**Results for crystals that contain copper: formation energy and density of states near the Fermi level**

The table lists the formation energy and density of states near the Fermi level of 10 crystals that contain copper, calculated with LDA in Quantum ESPRESSO.

```
crystal      structure  formation energy (eV/atom)  DOS within 0.2 eV of the Fermi level (states/eV per atom)
Mg2Cu2AsP        P-6m2                      -0.351                                                       0.12
CdCuSn2O4           Pm                      -1.152                                                       0.15
CdCu2Pb        Heusler                       0.277                                                       0.31
Al2CuRh        Heusler                      -0.640                                                       0.34
Al6CuRu          P-6m2                      -0.263                                                       0.37
CuSe         rock salt                      -0.083                                                       0.46
Zn2CuO3           P3m1                      -1.301                                                       0.47
Zr3Al3NiCu2      P-62m                      -0.562                                                       0.52
Cu2IN            I-4m2                       0.157                                                       0.67
Co2Ni2Cu           R3m                       0.041                                                       1.03
```

The formation energy varies without a clear pattern when the crystals are ordered by density of states near the Fermi level. At the two ends of the formation energy range are CdCu2Pb, with 0.277 eV/atom, and Zn2CuO3, with -1.301 eV/atom.